Table of bulk modulus, density and Poisson's ratio for crystals that contain tin

Calculated quantities: bulk modulus, density and Poisson's ratio. Set: 10 crystals that contain tin. Method: PET-OMat-S. Program: UPET.

| crystal | structure | bulk modulus (GPa) | density (g/cm³) | Poisson's ratio |
|---|---|---|---|---|
| Lu2Pd2Sn | P4/mbm | 91.3 | 10.7 | 0.323 |
| Ni4CuAgSnSb | I-4m2 | 136.5 | 9.5 | 0.387 |
| Cu2AgSn | Heusler | 97.5 | 9.1 | 0.416 |
| TaSiSn | P3_212 | 138.8 | 10.1 | 0.276 |
| Ca2Sn | antifluorite | 30.5 | 3.0 | 0.225 |
| InPd6Sn | Fm-3m | 141.6 | 11.0 | 0.354 |
| CdNiSn2 | P-3m1 | 63.7 | 7.7 | 0.306 |
| IrSn | P6/mmm | 148.4 | 12.6 | 0.301 |
| GeSnTeSe | P4/mmm | 45.7 | 5.9 | 0.271 |
| YTiSn | P4/nmm | 72.1 | 5.8 | 0.294 |

The highest density in the table belongs to IrSn (12.6 g/cm³), the lowest to Ca2Sn (3.0 g/cm³). The data show a tendency for a higher density to go with a higher bulk modulus. Lu2Pd2Sn and Ni4CuAgSnSb deviate from this tendency. Lu2Pd2Sn has the higher density of the two (10.7 g/cm³ against 9.5 g/cm³), yet its bulk modulus is lower than that of Ni4CuAgSnSb (91.3 GPa against 136.5 GPa).